Density of states near the Fermi level and work function of films with (100) faces

Calculations with PBEsol in GPAW give the density of states near the Fermi level and work function of the 12 films with (100) faces listed here. The calculations start from structures that had already been relaxed with PBE.

| crystal | crystal structure | film | DOS within 0.2 eV of the Fermi level (states/eV per atom) | work function (eV) |
|---|---|---|---|---|
| TiSi(100) | – | 10 Å, Si at the surface | 0.6 | 3.064 |
| MgW(100) | – | 12 Å, Mg at the surface | 0.8 | 3.673 |
| HfW(100) | Cmmm | 10.0 Å | 1.4 | 3.752 |
| Hf2TiVSi4(100) | – | 7 Å, V at the surface | 0.7 | 4.071 |
| In2Au(100) | P4/nmm | 5.3 Å | 0.4 | 4.093 |
| Nb3Mo4(100) | C2/m | 10.1 Å | 1.0 | 4.165 |
| PdBi2(100) | I4/mmm | 6.7 Å | 0.5 | 4.274 |
| AlNiCu(100) | Imm2 | 6.9 Å | 0.6 | 4.408 |
| Pd2SiGe(100) | Pmn2_1 | 6.9 Å | 0.3 | 4.640 |
| Pd4Si3Ge(100) | – | 11 Å, Ge at the surface | 0.5 | 4.748 |
| NiSi(100) | Pnma | 10.3 Å | 0.4 | 4.889 |
| Pt2Si(100) | I4/mmm | 11.9 Å | 0.4 | 5.266 |

On the whole, the crystals whose density of states near the Fermi level is higher are those whose work function is smaller. One counterexample is Nb3Mo4(100), whose density of states near the Fermi level of 1.0 states/eV per atom is higher than that of TiSi(100) (0.6 states/eV per atom), although its work function, 4.165 eV, is larger than the 3.064 eV of TiSi(100).